**Calculated band gaps of crystals of space group Cm**

Calculations with rSCAN in VASP gave the band gaps shown below for 15 crystals of space group Cm. The geometries used here come from an earlier relaxation with PBE. Unlike the other columns, the mean atomic mass is fixed by the formula alone.

| crystal | band gap (eV) | mean atomic mass (u) |
|---|---|---|
| AlGa2InS6 | 1.414 | 47.4 |
| AlGa2InO6 | 2.753 | 37.7 |
| Ge2Sb2Te5 | 0.000 | 114.1 |
| MgZn5Se6 | 1.863 | 68.8 |
| LaY2ScO6 | 3.790 | 45.8 |
| Ga4InAs4P | 0.538 | 72.4 |
| Sc3GaB2N6 | 2.031 | 25.9 |
| AlGa2InSe6 | 0.751 | 75.5 |
| Ga4SbAs4P | 0.429 | 73.1 |
| ZnCdSeS | 1.454 | 72.2 |
| GaIn4As4P | 0.000 | 86.0 |
| Ca4LiGaAs4 | 0.512 | 53.7 |
| Al2In3BN6 | 1.366 | 41.1 |
| AlGa3O6 | 3.043 | 33.2 |
| GePb3C6 | 0.000 | 76.6 |

For AlGa2InO6 2.753 eV, AlGa2InS6 1.414 eV, AlGa2InSe6 0.751 eV, where one element moves down its group, each step lowers the band gap. The band gap and the mean atomic mass tend to move in opposite directions. Where the band gap is larger, the mean atomic mass is mostly lower. The tendency does not hold for MgZn5Se6 and Al2In3BN6. Although MgZn5Se6 has the larger band gap, 1.863 eV against 1.366 eV, its mean atomic mass of 68.8 u is higher than the 41.1 u of Al2In3BN6. The 3 crystals that contain oxygen have a mean band gap of 3.195 eV. The others average 0.863 eV.